### Computed band gap, effective hole mass and effective electron mass of crystals that contain oxygen

The values of band gap, effective hole mass and effective electron mass in the table come from HISS calculations in the unnamed plane-wave code on 10 crystals that contain oxygen. Before these calculations, we relax the crystal structures with HSE06. Unlike the other columns, the mean atomic mass depends only on the formula.

| crystal | structure | band gap (eV) | hole mass (mₑ) | electron mass (mₑ) | mean atomic mass (u) |
|---|---|---|---|---|---|
| Y2ZnNiO6 | R-3 | 3.236 | 1.21 | 1.473 | 39.8 |
| Zn2GaNO2 | Cmc2_1 | 3.448 | 0.71 | 0.257 | 41.1 |
| MgMnW2O8 | P2 | 3.972 | 2.16 | 2.007 | 47.9 |
| LuAlO3 | cubic perovskite | 5.496 | 0.73 | 0.444 | 50.0 |
| LaLuAl2O6 | P4/mmm | 5.517 | 0.78 | 0.446 | 46.4 |
| LaLu3Al4O12 | Im-3m | 5.534 | 0.76 | 0.447 | 48.2 |
| La3LuAl4O12 | Im-3m | 5.610 | 0.81 | 0.445 | 44.6 |
| MgWO4 | P2/c | 5.725 | 2.27 | 2.208 | 45.4 |
| MgTiO3 | R3c | 5.974 | 2.23 | 1.668 | 24.0 |
| La2MgHfO6 | R-3 | 7.184 | 1.03 | 1.478 | 57.7 |

The table places MgWO4 at the top in effective electron mass, with 2.208 mₑ, and Zn2GaNO2 at the bottom, with 0.257 mₑ. Crystals with a larger effective hole mass mostly have a larger effective electron mass as well. La3LuAl4O12 and LaLu3Al4O12 run against this tendency: La3LuAl4O12 has the larger effective hole mass of the two (0.81 mₑ against 0.76 mₑ), yet its effective electron mass, 0.445 mₑ, is smaller than that of LaLu3Al4O12, 0.447 mₑ.